# Volume per atom and density of states near the Fermi level of crystals of three elements from calculation

The table lists the volume per atom and density of states near the Fermi level of 12 crystals of three elements, calculated with PBE in CP2K.

| crystal | volume per atom (Å³) | DOS within 0.2 eV of the Fermi level (states/eV per atom) |
|---|---|---|
| Nb2VW3 (Cmmm) | 16.2 | 0.726 |
| NbAsO4 (P-4m2) | 11.4 | 0.050 |
| HfSiGe2 (P-4m2) | 25.4 | 0.447 |
| CrWP4 (Cm) | 14.0 | 0.201 |
| LiOsO3 (R3c) | 9.9 | 0.565 |
| TaNb3Se6 (Pm) | 20.6 | 0.486 |
| CoNi3Si4 (R3) | 11.3 | 0.316 |
| LiBC5 (Amm2) | 9.4 | 0.021 |
| In4Sb3As (P3m1) | 35.0 | 0.045 |
| ZnAl4Pd (I422) | 16.3 | 0.365 |
| SrZrSb2 (R-3m) | 30.8 | 0.233 |
| SiGePb (Cm) | 28.4 | 0.104 |

The density of states near the Fermi level spans from 0.021 states/eV per atom for LiBC5 to 0.726 states/eV per atom for Nb2VW3. Across these crystals, the volume per atom does not follow the density of states near the Fermi level in any clear way.